Computed formation energy, elastic constant C12, elastic constant C33 and Debye temperature of crystals of space group P-3m1

Below you will find formation energy, elastic constant C12, elastic constant C33 and Debye temperature of 12 crystals of space group P-3m1. The numbers come from PET-OMat-S calculations run in UPET 0.3.1.

| crystal | formation energy (eV/atom) | C12 (GPa) | C33 (GPa) | elastic Debye temperature (K) |
|---|---|---|---|---|
| Hf2CrN3 | −1.3604 | 149 | 343.85 | 526.41 |
| YInN2 | −0.7659 | 93 | 296.73 | 504.25 |
| Mg3P2 | −0.6480 | 52 | 95.14 | 420.40 |
| CoIr2Si6 | −0.4631 | 118 | 220.67 | 330.87 |
| CoPdSn2 | −0.2761 | 99 | 183.67 | 273.64 |
| ZnNiSn2 | −0.1549 | 58 | 137.89 | 248.93 |
| Mg3Sb2 | −0.3505 | 38 | 67.41 | 214.51 |
| Cu4AgS4 | −0.1603 | 92 | 108.40 | 214.04 |
| Cu2AuSn3 | −0.0941 | 63 | 121.62 | 203.11 |
| NiPd5Te6 | −0.3352 | 83 | 128.87 | 188.49 |
| Cu2AuBi3 | 0.0611 | 64 | 111.27 | 145.18 |
| MnCdTe2 | −0.1797 | 38 | 69.12 | 141.15 |

The formation energy is highest for Cu2AuBi3, at 0.0611 eV/atom, and lowest for Hf2CrN3, at −1.3604 eV/atom. Sorting by Debye temperature mostly sorts by formation energy in reverse: crystals with a higher Debye temperature generally show a lower formation energy. Compare ZnNiSn2 with NiPd5Te6: ZnNiSn2 has the higher Debye temperature, 248.93 K against 188.49 K, and still its formation energy is higher, −0.1549 eV/atom against −0.3352 eV/atom. Likewise, Cu2AuSn3 has a higher Debye temperature than MnCdTe2 (203.11 K against 141.15 K), but a formation energy that is higher (−0.0941 eV/atom against −0.1797 eV/atom). Taking the 3 crystals that contain copper as one group, their mean formation energy is −0.0644 eV/atom, while the rest of the table averages −0.5038 eV/atom.